# Crystals of four elements: calculated densities of states near the Fermi level

For 10 crystals of four elements, the densities of states near the Fermi level were calculated with PBEsol, using Quantum ESPRESSO 7.5. The results are given in the following table. The calculations used structures that had previously been relaxed with r2SCAN. The mean atomic mass required no calculation of the crystal and was obtained from the formula alone.

| crystal | structure | mean atomic mass (u) | DOS within 0.2 eV of the Fermi level (states/eV per atom) |
|---|---|---|---|
| AgPt2IrMo4 | Pmm2 | 134.26 | 0.703 |
| HfNbW2Mo2 | Imm2 | 138.50 | 0.563 |
| HfNb3Mo2C3 | P3m1 | 76.13 | 0.494 |
| PdPtSbI | P3m1 | 137.54 | 0.444 |
| TaNb3Mo2C3 | P3m1 | 76.40 | 0.405 |
| ZrHf2TiN4 | C2/m | 69.01 | 0.370 |
| TiTaNbC3 | I4mm | 59.63 | 0.334 |
| Hf2Ta2NbC5 | Imm2 | 87.18 | 0.309 |
| ZrTaVSi6 | P2 | 54.63 | 0.270 |
| TaInAg2O5 | P4mm | 65.72 | 0.056 |

- The density of states near the Fermi level ranged from 0.056 states/eV per atom for TaInAg2O5 to 0.703 states/eV per atom for AgPt2IrMo4.
- In most cases, a higher density of states near the Fermi level was accompanied by a higher mean atomic mass.
- A comparison of HfNb3Mo2C3 and Hf2Ta2NbC5 gave a contrary result: HfNb3Mo2C3 had a higher density of states near the Fermi level (0.494 states/eV per atom, against 0.309 states/eV per atom for Hf2Ta2NbC5), but its mean atomic mass was lower (76.13 u, against 87.18 u).